### Computed maximum atomic spin moment and gap between filled and empty levels for a set of chlorine vacancies

Listed below are 9 chlorine vacancies with their maximum atomic spin moment and gap between filled and empty levels. All values were computed with PBE using GPAW 26.7.0.

```json
[
  {"crystal": "CsRbCl2O6", "crystal structure": "R3m", "defect": "Cl vacancy (site 2 of 2), cell of 29 atoms", "max. spin moment of an atom (μB)": 0.27, "gap between filled and empty levels (eV)": 1.2},
  {"crystal": "CsRbClF", "crystal structure": "P4mm", "defect": "Cl vacancy, cell of 31 atoms", "max. spin moment of an atom (μB)": 0.01, "gap between filled and empty levels (eV)": 0.1},
  {"crystal": "Rb2CaSnCl6", "crystal structure": "R3", "defect": "Cl vacancy (site 1 of 2), cell of 29 atoms", "max. spin moment of an atom (μB)": 0.22, "gap between filled and empty levels (eV)": 0.8},
  {"crystal": "Cs4PCl", "crystal structure": "Pmc2_1", "defect": "Cl vacancy, cell of 23 atoms", "max. spin moment of an atom (μB)": 0.02, "gap between filled and empty levels (eV)": 0.0},
  {"crystal": "LiCl", "crystal structure": "rock salt", "defect": "Cl vacancy, cell of 53 atoms", "max. spin moment of an atom (μB)": 0.01, "gap between filled and empty levels (eV)": 0.8},
  {"crystal": "Rb2TeCl6", "crystal structure": "Fm-3m", "defect": "Cl vacancy, cell of 35 atoms", "max. spin moment of an atom (μB)": 0.30, "gap between filled and empty levels (eV)": 0.6},
  {"crystal": "KCl", "crystal structure": "rock salt", "defect": "Cl vacancy, cell of 31 atoms", "max. spin moment of an atom (μB)": 0.01, "gap between filled and empty levels (eV)": 0.2},
  {"crystal": "Rb3Mn2Cl7", "crystal structure": "I4/mmm", "defect": "Cl vacancy (site 2 of 3), cell of 23 atoms", "max. spin moment of an atom (μB)": 4.22, "gap between filled and empty levels (eV)": 0.0},
  {"crystal": "RbNiCl3", "crystal structure": "P6_3/mmc", "defect": "Cl vacancy, cell of 29 atoms", "max. spin moment of an atom (μB)": 1.49, "gap between filled and empty levels (eV)": 0.2}
]
```

Sorting by maximum atomic spin moment gives no consistent order in gap between filled and empty levels.